The table lists the estimated Vickers hardness, bulk modulus, minimum direct gap and Debye temperature of 12 crystals that contain aluminium, calculated with PBEsol in VASP.

```
crystal     structure  estimated Vickers hardness (GPa)  bulk modulus (GPa)  minimum direct gap (eV)  elastic Debye temperature (K)
AlIn3Sb3P         R3m                               3.6                  49                     0.23                          227.7
AlIn5As4P2       Pmm2                               4.6                  62                     0.19                          273.2
AlGaInAs3          Cm                               5.4                  65                     0.52                          306.2
GaAl3As4        I-42m                               6.1                  72                     1.36                          365.7
Al4SbAs2P          Cm                               5.6                  69                     0.90                          371.9
Al2GaSbP2        Imm2                               6.0                  73                     0.67                          380.6
AlGa2InP4       P-4m2                               6.7                  80                     1.35                          402.3
Al2InP3          Imm2                               6.2                  80                     1.55                          416.6
AlIn3N4            Pm                               9.8                 149                     0.36                          442.1
Al4GaAs3N2      I-4m2                               7.7                 103                     0.98                          450.4
Al2GaB3N6        P3m1                              21.3                 252                     3.61                          970.0
Al5B3N8            Pm                              20.4                 242                     3.79                         1023.4
```

There is a tendency for the bulk modulus to be higher when the Debye temperature is higher. Al4SbAs2P and GaAl3As4 run counter to this tendency. The Debye temperature of Al4SbAs2P (371.9 K) exceeds that of GaAl3As4 (365.7 K), whereas the bulk modulus of Al4SbAs2P (69 GPa) is lower than that of GaAl3As4 (72 GPa). For the 4 entries that contain nitrogen, the mean Debye temperature comes to 721.5 K. The other entries average 343.0 K.